**Values of net spin moment per atom and mean nearest-neighbour distance for films with (11-20) faces that contain palladium**

Below are 10 films with (11-20) faces that contain palladium with their net spin moment per atom and mean nearest-neighbour distance. The values come from calculations with PBEsol, run in VASP.

```
crystal,crystal structure,film,net moment per atom (μB),mean nearest-neighbour distance (Å)
CoPd(11-20),R-3m,6.6 Å,1.1,2.47
Ni2Au5Pd3(11-20),–,"7 Å, Ni at the surface",0.2,2.61
Co3Ag2Pd(11-20),–,"8 Å, Pd at the surface",0.9,2.44
Co3Pd2Pt(11-20),–,"8 Å, Pt at the surface",1.1,2.44
CoNiPd(11-20),P3m1,5.2 Å,1.0,2.38
FeCo3Pd2(11-20),–,"8 Å, Fe at the surface",1.5,2.39
Co3CuPd2(11-20),–,"8 Å, Cu at the surface",1.0,2.38
MnPdTe2(11-20),P-3m1,4.1 Å,0.8,2.63
NiPd(11-20),R-3m,5.3 Å,0.6,2.46
CoPdO2(11-20),R-3m,4.2 Å,0.3,1.86
```

Sorting these crystals by net spin moment per atom gives no clear order in mean nearest-neighbour distance. Of these crystals, FeCo3Pd2(11-20) has the largest net spin moment per atom, at 1.5 μB. Ni2Au5Pd3(11-20) has the smallest net spin moment per atom, at 0.2 μB. Crystals that contain cobalt, 7 of them, have a mean net spin moment per atom of 1.0 μB. The remaining ones have a mean of 0.5 μB.